## Crystals that contain gallium: minimum optical phonon frequency, maximum zone-centre phonon frequency without LO shift and mean nearest-neighbour distance

We calculated the minimum optical phonon frequency, maximum zone-centre phonon frequency without LO shift and mean nearest-neighbour distance of 12 crystals that contain gallium with PET-OMat-S in UPET, and the results are listed below.

```
crystal              min. optical phonon at Γ (cm⁻¹)  max. phonon at Γ, no LO shift (cm⁻¹)  mean nearest-neighbour distance (Å)
Ga2In4As5N (C2)                                43.96                                 430.3                                 2.41
Sc5GaN6 (C2/m)                                 80.14                                 649.1                                 2.22
Li2GaInO4 (C2/m)                              143.39                                 538.5                                 2.07
YGaN2 (P-3m1)                                −253.22                                 608.6                                 2.29
YGa3N4 (P3m1)                                  62.59                                 689.6                                 2.00
Ga2GeTe2Se2 (I-4m2)                          −110.14                                 182.8                                 2.68
Ga2FePt4Re (R-3m)                              16.20                                 242.6                                 2.61
AlGa4InAs6 (P3m1)                              33.07                                 349.3                                 2.51
YGaN2 (R-3m)                                   76.46                                 557.8                                 2.28
GaIn2P3 (Imm2)                                 66.10                                 348.0                                 2.45
GaIn3P4 (Cm)                                   52.74                                 338.3                                 2.48
GaIn3N4 (R3m)                                  62.75                                 620.3                                 2.10
```

If you sort the crystals by mean nearest-neighbour distance, the minimum optical phonon frequency generally falls as you go, if not at every single step. Not all crystals follow this pattern. The mean nearest-neighbour distance is larger for Sc5GaN6 (2.22 Å) than for YGa3N4 (2.00 Å), whereas the minimum optical phonon frequency of Sc5GaN6 (80.14 cm⁻¹) is higher than that of YGa3N4 (62.59 cm⁻¹). AlGa4InAs6 is a further exception. Its mean nearest-neighbour distance is larger than that of YGaN2 (P-3m1) (2.51 Å against 2.29 Å), yet its minimum optical phonon frequency is higher than that of YGaN2 (P-3m1) (33.07 cm⁻¹ against −253.22 cm⁻¹). The mean nearest-neighbour distance of YGaN2 (P-3m1), 2.29 Å, is very close to that of YGaN2 (R-3m), 2.28 Å. Their minimum optical phonon frequency is not: −253.22 cm⁻¹ for YGaN2 (P-3m1) and 76.46 cm⁻¹ for YGaN2 (R-3m). No crystal here goes above the minimum optical phonon frequency of Li2GaInO4, which is 143.39 cm⁻¹, or below that of YGaN2 (P-3m1), which is −253.22 cm⁻¹. The phonon table uses negative numbers for imaginary frequencies. Any such value shows that this form of the structure is not stable.